We calculated the band gap, effective hole mass and effective electron mass of 15 crystals that contain indium with r2SCAN+rVV10, using VASP 6.6.1, and collect the results in the table below. The structures entering the calculations were taken from an earlier relaxation with r2SCAN. Unlike the other columns, the mean atomic mass does not result from the calculations and is obtained from the formula alone.

```
crystal        structure  band gap (eV)  mean atomic mass (u)  hole mass (mₑ)  electron mass (mₑ)
MgInBr3             Pnma          2.227                 75.77           0.953               0.539
YSc2In2N5           Cmcm          1.265                 47.85           0.582               0.409
Al3InO6               R3          4.439                 29.18           2.051               0.386
ScInO3               R32          3.458                 41.55           1.430               0.364
LiInSeS       I2_12_12_1          2.385                 58.20           0.540               0.277
Al2InN3           Cmc2_1          1.945                 35.13           0.759               0.256
NaInSe2            I-42d          1.912                 73.94           0.554               0.235
AlIn3O6               R3          2.373                 46.74           2.731               0.233
ScInN2              P3m1          1.141                 46.95           0.562               0.216
ZnIn2S4              I-4          2.051                 60.47           0.479               0.213
YAl2In2N5          I-4m2          1.268                 44.25           0.769               0.192
ScAlIn2N4          I-4m2          1.298                 44.70           0.834               0.181
InAgS2             I-42d          0.768                 71.70           0.342               0.125
NaSrIn3P4          P-43m          0.613                 64.33           0.266               0.077
AlGa3InSb4As          Cm          0.520                 91.29           0.086               0.038
```

For the majority of entries, a crystal whose band gap is larger than that of another also has a larger effective electron mass. For AlIn3O6 and YSc2In2N5 the trend is reversed: AlIn3O6 has the larger band gap of the two (2.373 eV against 1.265 eV), while its effective electron mass is smaller (0.233 mₑ against 0.409 mₑ). Another deviation is found when ScInO3 is compared with MgInBr3. The larger band gap belongs to ScInO3 (3.458 eV, compared with 2.227 eV for MgInBr3), but the effective electron mass of ScInO3, 0.364 mₑ, is smaller than that of MgInBr3, 0.539 mₑ. Among the crystals considered, MgInBr3 has the largest effective electron mass (0.539 mₑ), whereas AlGa3InSb4As has the smallest effective electron mass (0.038 mₑ).